# The net spin moment per atom and formation energy of crystals of space group P6/mmm that contain germanium

We calculated the net spin moment per atom and formation energy of 8 crystals of space group P6/mmm that contain germanium with PBE, using VASP 6.6.1, and collect the results here.

| crystal | net moment per atom (μB) | formation energy (eV/atom) |
|---|---|---|
| EuGe2 | 2.29 | -0.53 |
| ZrNi6Ge6 | 0.00 | -0.37 |
| LiCo6Ge6 | 0.00 | -0.26 |
| MgV6Ge6 | 0.00 | -0.25 |
| LuCr6Ge6 | 0.00 | -0.19 |
| MgCr6Ge6 | 0.01 | -0.03 |
| NaCo3Ge2 | 0.35 | -0.02 |
| Ca2CoGe3 | 0.22 | 0.31 |

Knowing the net spin moment per atom of a crystal here tells you little about its formation energy.